**Calculated lattice parameter c and formation energy for crystals of the NiAs type that contain sulfur**

Let us work through a set of 10 crystals of the NiAs type that contain sulfur. Their lattice parameter c and formation energy were calculated with UPET at the PET-OMat-S level and are listed below.

| crystal | c (Å) | formation energy (eV/atom) |
|---|---|---|
| FeS | 5.1338 | -0.25 |
| NiS | 5.1807 | -0.28 |
| CoS | 5.1828 | -0.30 |
| ZnS | 5.9066 | -0.48 |
| VS | 6.1036 | -0.88 |
| CdS | 6.4758 | -0.47 |
| TiS | 6.5518 | -1.45 |
| YS | 6.8770 | -1.91 |
| InS | 7.0957 | -0.35 |
| ZrS | 7.2368 | -1.61 |

Reading down the formation energy column, FeS has the highest value at -0.25 eV/atom, and YS has the lowest at -1.91 eV/atom. Comparing the columns, crystals with a larger lattice parameter c mostly have a lower formation energy. A departure from this is found for InS and VS. Although the lattice parameter c of InS is larger (7.0957 Å versus 6.1036 Å), its formation energy is higher (-0.35 eV/atom versus -0.88 eV/atom). A useful pair to look at is CdS and TiS. With a lattice parameter c of 6.4758 Å and 6.5518 Å they are close, yet the formation energy is -0.47 eV/atom for CdS and -1.45 eV/atom for TiS.